The table collects PBEsol results from Quantum ESPRESSO for the volume per atom and density of 10 crystals of three elements. The calculations do not produce the mean atomic mass, which follows from the chemical formula.

| crystal | volume per atom (Å³) | mean atomic mass (u) | density (g/cm³) |
|---|---|---|---|
| In5Sb2As3 (I-4m2) | 30.656 | 104.24 | 5.65 |
| Mg3CdSe4 (P-43m) | 26.638 | 62.65 | 3.91 |
| Cd2AsBr (P-6m2) | 24.589 | 94.91 | 6.41 |
| In3P2N (I-4m2) | 21.697 | 70.07 | 5.36 |
| InAg3Au (Cm) | 17.869 | 127.08 | 11.81 |
| B2SbAs (Pm) | 15.732 | 54.58 | 5.76 |
| Zr2SeN (R-3m) | 15.679 | 68.86 | 7.29 |
| LiAu2F4 (spinel) | 14.020 | 68.12 | 8.07 |
| ZrTiN2 (P4/nmm) | 10.672 | 41.78 | 6.50 |
| TiMoN2 (Cc) | 9.629 | 42.96 | 7.41 |

The volume per atom ranges from 9.629 Å³ for TiMoN2 to 30.656 Å³ for In5Sb2As3. The data show a broad trend in which the volume per atom is larger where the mean atomic mass is higher. InAg3Au departs from this trend: its mean atomic mass is higher than that of Mg3CdSe4 (127.08 u against 62.65 u), yet its volume per atom is smaller (17.869 Å³ against 26.638 Å³). LiAu2F4 also departs from the trend. It has the higher mean atomic mass (68.12 u against 54.58 u for B2SbAs), yet its volume per atom is smaller (14.020 Å³ against 15.732 Å³). Averaged over the 4 crystals that contain nitrogen, the volume per atom is 14.419 Å³, compared with 21.584 Å³ for the rest.